### Crystals that contain vanadium: calculated mean nearest-neighbour distance, density, maximum atomic spin moment and formation energy

The table below lists the mean nearest-neighbour distance, density, maximum atomic spin moment and formation energy of 9 crystals that contain vanadium. All values were calculated with PW91 in SIESTA 5.4.2.

```
crystal         mean nearest-neighbour distance (Å)  density (g/cm³)  max. spin moment of an atom (μB)  formation energy (eV/atom)
Hf2TiVO8 (Cm)                                 1.902            6.005                             0.959                       -3.15
Ti2VWO8 (Pmmm)                                1.969            5.879                             1.304                       -2.64
TiV2WO8 (Pm)                                  1.919            5.992                             1.547                       -2.57
V3WO8 (Pmmm)                                  1.943            6.165                             1.567                       -2.49
V3AlO6 (R3)                                   1.749            2.337                             1.313                       -2.14
V3GaO6 (R3)                                   1.761            2.585                             1.181                       -1.97
V3InO6 (R3)                                   1.778            2.680                             1.353                       -1.93
VPF (Cmmm)                                    2.151            3.732                             2.155                       -1.28
Sc2V (P-6m2)                                  2.857            3.870                             1.685                        0.22
```

Of the crystals in the table, VPF had the largest maximum atomic spin moment, at 2.155 μB, and Hf2TiVO8 the smallest, at 0.959 μB. The formation energy and the maximum atomic spin moment tended to rise together: where the formation energy was higher, the maximum atomic spin moment was usually larger as well. This did not hold for V3GaO6 and TiV2WO8. The formation energy of V3GaO6, -1.97 eV/atom, exceeded that of TiV2WO8, -2.57 eV/atom, but the maximum atomic spin moment of V3GaO6 was smaller, at 1.181 μB against 1.547 μB. The series V3AlO6 1.313 μB, V3GaO6 1.181 μB, V3InO6 1.353 μB gave a maximum atomic spin moment that did not vary monotonically down the group.